The entries in the table are the substitution energy and maximum gap near the Fermi level of 10 point defects in crystals that contain silicon, computed with r2SCAN in the unnamed plane-wave code.

| crystal | crystal structure | defect | substitution energy (eV) | max. gap near the Fermi level (eV) |
|---|---|---|---|---|
| SiO2 | P3_221 | Sn-doped, cell of 27 atoms | 5.00 | 4.9 |
| Mg2SiO4 | spinel | In-doped, cell of 56 atoms | 6.23 | 4.0 |
| SiC | P6_3mc | In-doped, cell of 32 atoms | 4.50 | 2.0 |
| Si3Ge | P2/m | B-doped, cell of 32 atoms | 0.89 | 0.6 |
| Si3As4 | P31c | Ga-doped, cell of 28 atoms | -0.46 | 0.4 |
| CdSiP2 | I-42d | Pt-doped, cell of 40 atoms | 0.42 | 0.6 |
| Hf3SiO8 | Immm | Nb-doped, cell of 48 atoms | -0.45 | 2.6 |
| ZnAg2SiS4 | Pc | Hg-doped, cell of 32 atoms | 1.57 | 1.9 |
| Mg2Zn2SiGeS8 | C2/m | Li-doped, cell of 28 atoms | 0.15 | 0.2 |
| Si3N4 | P6_3/m | Cd-doped, cell of 42 atoms | 8.64 | 4.3 |

On the whole, the substitution energy is higher where the maximum gap near the Fermi level is larger. Nb-doped Hf3SiO8 and B-doped Si3Ge go against this trend. Nb-doped Hf3SiO8 has the larger maximum gap near the Fermi level of the two (2.6 eV against 0.6 eV), yet its substitution energy, -0.45 eV, is lower than that of B-doped Si3Ge, 0.89 eV. If we separate the 3 crystals that contain oxygen from the others, their mean maximum gap near the Fermi level is 3.8 eV against 1.4 eV. The defect energies refer to atoms exchanged with the pure elements, and the defects themselves are neutral.